# Table of calculated Fermi velocity and density of states near the Fermi level for crystals of three elements

The Fermi velocity and density of states near the Fermi level reported here for 14 crystals of three elements are calculated values. They were obtained with GPAW, using PBE. Structural relaxation was carried out with PBEsol before the calculations reported here. The mean atomic mass is given for reference and is derived from the chemical formula alone.

| crystal | structure | mean Fermi velocity (×10⁵ m/s) | mean atomic mass (u) | DOS within 0.2 eV of the Fermi level (states/eV per atom) |
|---|---|---|---|---|
| AlNiCu2 | F-43m | 8.3 | 53 | 0.39 |
| HfTaC2 | P4/mmm | 8.1 | 96 | 0.27 |
| Ga2PBr | P4/mmm | 7.7 | 63 | 0.33 |
| AlAuSn2 | P-3m1 | 7.4 | 115 | 0.38 |
| NiAg2Sn | Heusler | 6.6 | 98 | 0.49 |
| VMoC | P3m1 | 4.6 | 53 | 0.48 |
| MnIrSb | half-Heusler | 4.3 | 123 | 0.42 |
| CuBiSe2 | R3m | 4.2 | 108 | 0.42 |
| VWN2 | Pmm2 | 4.0 | 66 | 0.48 |
| TiV2W | Heusler | 3.7 | 83 | 1.69 |
| NbSiC2 | R3m | 3.4 | 36 | 0.46 |
| NbAl2Ni | I-4m2 | 3.0 | 51 | 0.85 |
| InAuO2 | P3m1 | 2.7 | 86 | 0.40 |
| Mn2TeSe | P-4m2 | 2.3 | 79 | 0.52 |

Of the crystals listed, TiV2W has the highest density of states near the Fermi level (1.69 states/eV per atom) and HfTaC2 the lowest density of states near the Fermi level (0.27 states/eV per atom). Where the Fermi velocity is higher, the density of states near the Fermi level is mostly lower. One deviation from the trend is found when NiAg2Sn is compared with InAuO2: with a higher Fermi velocity (6.6 ×10⁵ m/s against 2.7 ×10⁵ m/s), NiAg2Sn nevertheless has a density of states near the Fermi level that is higher (0.49 states/eV per atom against 0.40 states/eV per atom).